Calculated transverse speed of sound, elastic constant C13, bulk modulus and volume per atom for crystals that contain antimony

Below are transverse speed of sound, elastic constant C13, bulk modulus and volume per atom of 11 crystals that contain antimony. All values were calculated with PET-OMat-S in UPET.

```
crystal            transverse speed of sound (km/s)  C13 (GPa)  bulk modulus (GPa)  volume per atom (Å³)
FeRuSb2O6 (R3)                                1.554      11.23               49.25                  13.3
AlGa5Sb3As3 (R3)                              2.451      20.35               49.06                  27.0
AlIn6Sb3As4 (R3m)                             2.060      23.90               43.25                  31.7
AlHgSbS (R3m)                                 1.975      26.05               43.32                  28.7
Al2Ga2SbAs3 (R3m)                             2.816      27.82               56.61                  25.2
Al2GaSbAs2 (P3m1)                             2.783      28.08               55.63                  25.8
Al7Sb2As2P3 (R3m)                             3.290      34.64               64.19                  24.1
GaB2SbAs2 (I-4m2)                             3.378      57.03               88.05                  18.6
Y2Pt2BiSb (R3m)                               2.157      60.98               94.08                  24.8
Ga4SbN3 (P6_3mc)                              2.049      67.16               93.32                  15.6
Li2NbSbO6 (R-3)                               4.313      94.64              140.19                  10.9
```

Crystals with a higher bulk modulus mostly have a higher elastic constant C13, with some exceptions. One exception: the bulk modulus of FeRuSb2O6 is higher than that of AlIn6Sb3As4, 49.25 GPa against 43.25 GPa, yet its elastic constant C13, 11.23 GPa, is lower than 23.90 GPa. Elastic constant C13 averages 26.81 GPa over the 6 crystals that contain aluminium and 58.21 GPa over the remaining ones.